# Calculated maximum shift of a host atom and outward shift of the neighbours for zirconium vacancies

For 17 zirconium vacancies, the maximum shift of a host atom and outward shift of the neighbours were calculated with PBEsol using GPAW. The values are given below.

| crystal | crystal structure | defect | max. shift of a host atom (Å) | mean outward shift of neighbours (Å) |
|---|---|---|---|---|
| Zr2SiGeO8 | P-4m2 | Zr vacancy, cell of 23 atoms | 0.409 | -0.031 |
| ZrCuSiP | P4/nmm | Zr vacancy, cell of 31 atoms | 0.068 | -0.040 |
| Zr2CS | P6_3/mmc | Zr vacancy, cell of 31 atoms | 0.107 | 0.107 |
| ZrS2 | – | Zr vacancy, sheet, cell of 35 atoms | 0.784 | -0.295 |
| ZrHf | WC type | Zr vacancy, cell of 35 atoms | 0.046 | -0.025 |
| Zr3SiO8 | Cmmm | Zr vacancy (site 1 of 2), cell of 23 atoms | 0.240 | 0.131 |
| ZrHf3C4 | Cmmm | Zr vacancy, cell of 31 atoms | 0.095 | 0.090 |
| Zr2As3Se | P4mm | Zr vacancy (next to 8 As and 1 Se), cell of 23 atoms | 0.076 | -0.041 |
| ZrTaS4 | – | Zr vacancy, sheet, cell of 35 atoms | 0.129 | -0.015 |
| ZrTa2C3 | P-3m1 | Zr vacancy, cell of 23 atoms | 0.074 | 0.049 |
| ZrTaC2 | R-3m | Zr vacancy, cell of 27 atoms | 0.077 | 0.054 |
| Zr3TiC4 | Pm-3m | Zr vacancy, cell of 31 atoms | 0.087 | 0.069 |
| ZrV2 | cubic Laves | Zr vacancy, cell of 23 atoms | 0.192 | 0.094 |
| Zr2HfS6 | – | Zr vacancy, sheet, cell of 26 atoms | 1.943 | -0.327 |
| ZrHfAs4 | Pmn2_1 | Zr vacancy, cell of 23 atoms | 0.202 | -0.033 |
| ZrHfSe4 | I-4m2 | Zr vacancy, cell of 29 atoms | 0.162 | 0.004 |
| Zr | hcp | Zr vacancy, cell of 35 atoms | 0.042 | -0.024 |

When maximum shift of a host atom is compared with outward shift of the neighbours, no clear pattern is found for these crystals. The largest outward shift of the neighbours in the table is found for the Zr vacancy in Zr3SiO8 (0.131 Å), and the smallest outward shift of the neighbours for the Zr vacancy in Zr2HfS6 (-0.327 Å).